The following table gives the maximum gap near the Fermi level and substitution energy of 8 phosphorus-doped crystals. Every value in it was calculated with PBEsol in VASP 6.6.1.

| crystal | crystal structure | defect | max. gap near the Fermi level (eV) | substitution energy (eV) |
|---|---|---|---|---|
| C | I4_1/amd | P-doped, −1% biaxial strain in the (001) plane, cell of 32 atoms | 3.123 | 6.51 |
| SiC | Cmc2_1 | P-doped, +2% biaxial strain in the (11-20) plane, cell of 32 atoms | 0.996 | 2.22 |
| Zn3SeS2 | C222_1 | P-doped, cell of 24 atoms | 1.427 | 2.13 |
| MgGeAs2 | I-42d | P-doped, cell of 32 atoms | 0.550 | 1.15 |
| ZnTe | zinc blende | P-doped, cell of 32 atoms | 1.313 | 0.92 |
| CoSbS | P2_13 | P-doped, cell of 48 atoms | 0.417 | 0.69 |
| Si7Ge | Cm | P-doped, cell of 32 atoms | 0.445 | 0.13 |
| Ca4SiGe | P4/mmm | P-doped, cell of 24 atoms | 0.391 | −1.02 |

- Broadly, I see substitution energy and maximum gap near the Fermi level rising and falling together here, in the sense that a higher substitution energy tends to come with a larger maximum gap near the Fermi level.
- Compare P-doped SiC and P-doped Zn3SeS2. The substitution energy is 2.22 eV for P-doped SiC and 2.13 eV for P-doped Zn3SeS2, the maximum gap near the Fermi level 0.996 eV and 1.427 eV. Here the crystal with the higher substitution energy has the smaller maximum gap near the Fermi level, contrary to the trend.
- Splitting the table into the 3 crystals that contain germanium and the rest, I find mean values of maximum gap near the Fermi level of 0.462 eV and 1.455 eV.

I treat all defects as neutral, with energies referred to atoms exchanged with the pure elements.